# Computed values for crystals that contain lanthanum: maximum zone-centre phonon frequency without LO shift and elastic constant C33

We look at 13 crystals that contain lanthanum in this table. The columns hold the maximum zone-centre phonon frequency without LO shift and elastic constant C33. Every value was calculated with MACE 0.3.16 using MACE-MPA-0.

```json
[
  {"crystal": "Cs2NaLaCl6", "structure": "P4/mmm", "max. phonon at Γ, no LO shift (cm⁻¹)": 267.18, "C33 (GPa)": 49.97},
  {"crystal": "LaGd3S6", "structure": "P3m1", "max. phonon at Γ, no LO shift (cm⁻¹)": 273.21, "C33 (GPa)": 70.47},
  {"crystal": "La2FeP2Se", "structure": "P-6m2", "max. phonon at Γ, no LO shift (cm⁻¹)": 470.89, "C33 (GPa)": 101.99},
  {"crystal": "LaAl2C", "structure": "P6_222", "max. phonon at Γ, no LO shift (cm⁻¹)": 493.06, "C33 (GPa)": 136.11},
  {"crystal": "KLaRu2Se6", "structure": "P4/mmm", "max. phonon at Γ, no LO shift (cm⁻¹)": 301.01, "C33 (GPa)": 139.59},
  {"crystal": "LaNiBP", "structure": "P4/nmm", "max. phonon at Γ, no LO shift (cm⁻¹)": 542.02, "C33 (GPa)": 151.02},
  {"crystal": "La2GaInO6", "structure": "R3", "max. phonon at Γ, no LO shift (cm⁻¹)": 554.56, "C33 (GPa)": 163.98},
  {"crystal": "LaLu2ScO6", "structure": "P3m1", "max. phonon at Γ, no LO shift (cm⁻¹)": 584.54, "C33 (GPa)": 165.22},
  {"crystal": "LaYSc2O6", "structure": "P3m1", "max. phonon at Γ, no LO shift (cm⁻¹)": 611.57, "C33 (GPa)": 177.78},
  {"crystal": "LaScAl2O6", "structure": "P-3m1", "max. phonon at Γ, no LO shift (cm⁻¹)": 786.36, "C33 (GPa)": 258.82},
  {"crystal": "LaAlGa2O6", "structure": "R3", "max. phonon at Γ, no LO shift (cm⁻¹)": 675.78, "C33 (GPa)": 263.43},
  {"crystal": "LaAl2GaO6", "structure": "R3", "max. phonon at Γ, no LO shift (cm⁻¹)": 712.74, "C33 (GPa)": 312.94},
  {"crystal": "LaNi3B2", "structure": "P6/mmm", "max. phonon at Γ, no LO shift (cm⁻¹)": 494.45, "C33 (GPa)": 317.95}
]
```

Which crystal has the highest maximum zone-centre phonon frequency without LO shift? It is LaScAl2O6, at 786.36 cm⁻¹. The lowest belongs to Cs2NaLaCl6, at 267.18 cm⁻¹. A rough rule holds in this set. A higher elastic constant C33 tends to come with a higher maximum zone-centre phonon frequency without LO shift. Treat it as a tendency only. Here is a case that breaks the rule. LaNi3B2 has an elastic constant C33 of 317.95 GPa, LaYSc2O6 one of 177.78 GPa. So the elastic constant C33 is higher for LaNi3B2. Its maximum zone-centre phonon frequency without LO shift is 494.45 cm⁻¹, though, and that is lower than 611.57 cm⁻¹ for LaYSc2O6. A similar elastic constant C33 does not mean a similar maximum zone-centre phonon frequency without LO shift. LaAl2GaO6 and LaNi3B2 show this. The elastic constant C33 is 312.94 GPa against 317.95 GPa, but the maximum zone-centre phonon frequency without LO shift is 712.74 cm⁻¹ against 494.45 cm⁻¹.